## The volume per atom and density of crystals that contain tantalum

We calculated the volume per atom and density for 7 crystals that contain tantalum with PBEsol+D3(BJ) in VASP, and the results are listed below. Unlike the other columns, the mean atomic mass is not calculated from the crystal structure but from the formula alone.

\begin{tabular}{lrrrr}
\hline
crystal & structure & mean atomic mass (u) & volume per atom (Å³) & density (g/cm³) \\
\hline
TaN & rock salt & 97 & 10.29 & 15.73 \\
TaN & NiAs type & 97 & 10.40 & 15.56 \\
TaN & P6/mmm & 97 & 11.17 & 14.49 \\
Ta2Se & P4/nmm & 147 & 17.26 & 14.14 \\
TaSi2 & P6\_422 & 79 & 13.88 & 9.46 \\
TaS2 & CdI2 type & 82 & 17.39 & 7.80 \\
KTaO3 & cubic perovskite & 54 & 12.51 & 7.12 \\
\hline
\end{tabular}

- As a general tendency, the volume per atom is smaller where the density is higher.
- The trend is not followed by Ta2Se and KTaO3. The density of Ta2Se is higher (14.14 g/cm³, against 7.12 g/cm³ for KTaO3), while the volume per atom of Ta2Se, at 17.26 Å³, is larger than the 12.51 Å³ of KTaO3.
- You might expect the crystal with more room per atom to be less dense. For Ta2Se and KTaO3 it goes the other way, because the atoms of Ta2Se are heavier on average (147 u against 54 u). Density is simply mean atomic mass divided by volume per atom, so the mass wins here.
- The largest volume per atom belongs to TaS2 (17.39 Å³), and the smallest to TaN (rock salt) (10.29 Å³).
- We can split the table into two groups: 3 crystals that contain nitrogen, with a mean volume per atom of 10.62 Å³, and the rest, with a mean of 15.26 Å³.